**Crystals of space group I4mm that contain oxygen compared by band gaps**

For 11 crystals of space group I4mm that contain oxygen we tabulate the band gaps. These are computed results, obtained with PBE using GPAW. The geometries used here come from an earlier relaxation with PBEsol. The mean atomic mass in the table is not a calculated result. It follows directly from the chemical formula.

\begin{tabular}{lrr}
\hline
crystal & band gap (eV) & mean atomic mass (u) \\
\hline
BaCaTiO4 & 1.9 & 41.3 \\
TiWO5 & 0.7 & 44.5 \\
VWO5 & 0.0 & 45.0 \\
ZrTiSn2O6 & 1.5 & 47.3 \\
SrTi2PbO6 & 2.0 & 48.7 \\
SrLaGaO4 & 3.4 & 51.5 \\
CuSnO2 & 0.0 & 53.6 \\
KLaIrO4 & 0.0 & 62.0 \\
WPbO5 & 0.4 & 67.3 \\
BaSrIrO4 & 0.0 & 68.7 \\
ZrHfTi2Pb4O12 & 2.3 & 69.3 \\
\hline
\end{tabular}

Knowing the mean atomic mass of a crystal here tells us little about its band gap. The 5 crystals that contain titanium have a mean band gap of 1.7 eV, the others a mean of 0.6 eV.